### Mean nearest-neighbour distance and in-plane Young's modulus of sheets that contain zinc

Here we look at 8 sheets that contain zinc. For each one, PET-MAD-S 1.6 calculations in UPET gave the mean nearest-neighbour distance and in-plane Young's modulus shown in the table.

| crystal | mean nearest-neighbour distance (Å) | in-plane Young's modulus (N/m) |
|---|---|---|
| ZnHgCl4 | 2.51 | 11.11 |
| ZnSnS2 | 2.42 | 66.02 |
| ZnAlGaP2I2 | 2.38 | 25.96 |
| ZnHgBr4 | 2.66 | 10.97 |
| ZnO | 1.99 | 70.59 |
| ZnGa2P2I2 | 2.40 | 25.39 |
| ZnCdF4 | 2.07 | 43.04 |
| ZnCdI4 | 2.89 | 25.52 |

In most cases a crystal with a higher in-plane Young's modulus than another has a smaller mean nearest-neighbour distance. An exception is ZnSnS2: its in-plane Young's modulus is higher than that of ZnAlGaP2I2 (66.02 N/m against 25.96 N/m), yet its mean nearest-neighbour distance is larger (2.42 Å against 2.38 Å).

ZnCdI4 and ZnHgCl4 also break the trend. Of the two, ZnCdI4 has the higher in-plane Young's modulus, 25.52 N/m compared with 11.11 N/m, yet its mean nearest-neighbour distance, 2.89 Å, is larger than that of ZnHgCl4, 2.51 Å. ZnAlGaP2I2 and ZnCdI4 have nearly the same in-plane Young's modulus (25.96 N/m and 25.52 N/m), but their mean nearest-neighbour distance differs clearly: 2.38 Å against 2.89 Å. Among these crystals, ZnO has the smallest mean nearest-neighbour distance (1.99 Å) and ZnCdI4 the largest (2.89 Å).